Calculated values of Debye temperature, basal-plane Drude plasma energy and c-axis product of resistivity and mean free path for crystals of three elements

We calculated the Debye temperature, basal-plane Drude plasma energy and c-axis product of resistivity and mean free path of 8 crystals of three elements with PBEsol as implemented in VASP 6.6.1, and the values are collected in the table.

| crystal | structure | elastic Debye temperature (K) | basal-plane Drude plasma energy (eV) | c-axis product of resistivity and mean free path (×10⁻¹⁶ Ω m²) |
|---|---|---|---|---|
| TiWN2 | P-6m2 | 724 | 2.2 | 73.959 |
| Ta2MoN3 | P-6 | 499 | 4.3 | 14.128 |
| Al3CuAg | P3m1 | 308 | 6.2 | 13.705 |
| NbCrC | P3m1 | 602 | 4.1 | 12.188 |
| CaNi2Ge2 | I4/mmm | 340 | 5.3 | 11.086 |
| LuRu2Si2 | I4/mmm | 390 | 4.3 | 9.500 |
| Mg2Ni3B | R-3m | 559 | 3.0 | 7.265 |
| Cu2PtRh | I4/mmm | 313 | 5.8 | 7.263 |

- Of the crystals in the table, TiWN2 had the highest Debye temperature (724 K) and Al3CuAg the lowest Debye temperature (308 K).
- When the crystals were compared pairwise, the one with the higher basal-plane Drude plasma energy usually had the lower Debye temperature.
- The trend was broken by NbCrC and Mg2Ni3B: although the basal-plane Drude plasma energy was higher for NbCrC (4.1 eV) than for Mg2Ni3B (3.0 eV), the Debye temperature of NbCrC was higher, at 602 K against 559 K.